Computed density and band gap for crystals that contain cadmium

Using PBE as implemented in VASP 6.6.1, we computed the density and band gap of 8 crystals that contain cadmium. The table below summarizes these values. Calculations with PBE generally underestimate band gaps compared with measured ones.

| crystal | structure | density (g/cm³) | band gap (eV) |
|---|---|---|---|
| CdTe2 | R-3m | 6.747 | 0.0 |
| Cd3Te2Se | P3m1 | 5.451 | 0.2 |
| ZnInCdAgSe4 | P1 | 5.340 | 0.1 |
| MgCd5Te6 | P-4m2 | 5.206 | 0.8 |
| MgCd5Te6 | P3m1 | 5.191 | 0.8 |
| CdS3 | Cu3Au type | 4.661 | 0.0 |
| CdSe | I-43m | 4.189 | 0.9 |
| Be3CdSe4 | I4mm | 4.070 | 0.0 |

No clear connection between the density and the band gap emerges from these values.